Volume per atom, Fermi velocity and net spin moment per atom of selected crystals that contain terbium

The following table summarizes calculated volume per atom, Fermi velocity and net spin moment per atom for 13 crystals that contain terbium. The calculations employed PBEsol as implemented in VASP 6.6.1. Unlike the other columns, the mean atomic mass is determined by the formula alone and not by the calculations.

| crystal | structure | volume per atom (Å³) | mean Fermi velocity (×10⁵ m/s) | net moment per atom (μB) | mean atomic mass (u) |
|---|---|---|---|---|---|
| TbAs | rock salt | 23.9 | 0.5 | 2.99 | 117 |
| TbS | rock salt | 20.5 | 0.7 | 2.80 | 95 |
| TbSe | rock salt | 23.6 | 0.7 | 2.80 | 119 |
| LiTbIn | half-Heusler | 24.1 | 1.0 | 2.07 | 94 |
| LiTbSi | half-Heusler | 19.3 | 0.2 | 2.01 | 65 |
| TbCdAs | P-6m2 | 22.5 | 0.6 | 1.95 | 115 |
| TbGaAs | P-6m2 | 20.8 | 0.9 | 1.91 | 101 |
| LiTbBi | half-Heusler | 24.2 | 0.5 | 1.89 | 125 |
| TbInAu2 | Heusler | 20.5 | 1.7 | 1.48 | 167 |
| TbGaCd2 | Heusler | 21.5 | 1.4 | 1.44 | 113 |
| TbZn2In | Heusler | 19.3 | 1.3 | 1.43 | 101 |
| TbZn2Ga | Heusler | 17.6 | 1.3 | 1.42 | 90 |
| TbZn2Ge | Heusler | 18.2 | 1.7 | 1.41 | 91 |

With some exceptions, the crystals with a higher Fermi velocity show a smaller net spin moment per atom. This tendency is not without exceptions. Although LiTbIn has the higher Fermi velocity (1.0 ×10⁵ m/s against 0.5 ×10⁵ m/s for LiTbBi), its net spin moment per atom of 2.07 μB is larger than that of LiTbBi, 1.89 μB.

Averaged over the 3 crystals that contain zinc, the net spin moment per atom is 1.42 μB. The other crystals average 2.13 μB. The net spin moment per atom ranges from 1.41 μB for TbZn2Ge to 2.99 μB for TbAs.